Calculated values of the band gap and effective electron mass follow for 19 crystals of space group P3m1. The method is mBJ, and the program is VASP 6.6.1. The crystal structures had been relaxed with PBEsol beforehand.

\begin{tabular}{lrr}
\hline
crystal & band gap (eV) & electron mass (mₑ) \\
\hline
MgZnSe2 & 3.1 & 0.224 \\
MgZn2Se3 & 3.0 & 0.218 \\
MgZnCd2S4 & 2.9 & 0.327 \\
Sc2InN3 & 2.8 & 0.392 \\
SiC & 2.7 & 0.392 \\
Mg6Cd2Se3S5 & 2.7 & 0.382 \\
MgSiN2 & 2.4 & 0.328 \\
SiGeSn4O8 & 1.9 & 0.596 \\
Ga3As2P & 1.9 & 0.151 \\
LiInS2 & 1.9 & 0.289 \\
Cd6Te5Se & 1.6 & 0.173 \\
ZnPbS2 & 1.5 & 0.567 \\
B8P7N & 1.5 & 0.597 \\
ZrHgCO & 1.4 & 0.489 \\
NaLi5Sb2 & 1.3 & 0.365 \\
AlBP2 & 1.1 & 0.323 \\
Al3GaSb4 & 1.1 & 0.120 \\
B3SbAsP & 0.9 & 0.330 \\
NaAsTeSe & 0.8 & 0.289 \\
\hline
\end{tabular}

The largest band gap belongs to MgZnSe2 (3.1 eV), the smallest band gap to NaAsTeSe (0.8 eV). The band gap does not follow the effective electron mass in any evident way in this table.